## Crystals of three elements: minimum direct gaps

VASP calculations with PBE0 gave the minimum direct gaps of the 7 crystals of three elements in the table. Relaxation of the structures had been done earlier, with PBE. The mean atomic mass is not a calculated result but follows from the formula.

| crystal | mean atomic mass (u) | minimum direct gap (eV) |
|---|---|---|
| Mg3N2O8 (P2_1/c) | 17.61 | 7.9 |
| HfTiO4 (Pnc2) | 48.39 | 5.5 |
| GaSbTe3 (Cc) | 114.86 | 1.8 |
| Sr3SbN (Pm-3m) | 79.73 | 1.7 |
| SiGeO4 (C2) | 27.45 | 6.7 |
| ZrHf3O8 (P-4m2) | 62.89 | 6.8 |
| ZnCdO2 (P3m1) | 52.45 | 2.0 |

Sorting by minimum direct gap roughly reverses the order by mean atomic mass, with lower mean atomic masses mostly among crystals of larger minimum direct gap. An exception: ZrHf3O8 has a larger minimum direct gap than HfTiO4 (6.8 eV against 5.5 eV), yet its mean atomic mass is higher (62.89 u against 48.39 u). Mg3N2O8 has the largest minimum direct gap in the table (7.9 eV), and Sr3SbN has the smallest minimum direct gap (1.7 eV).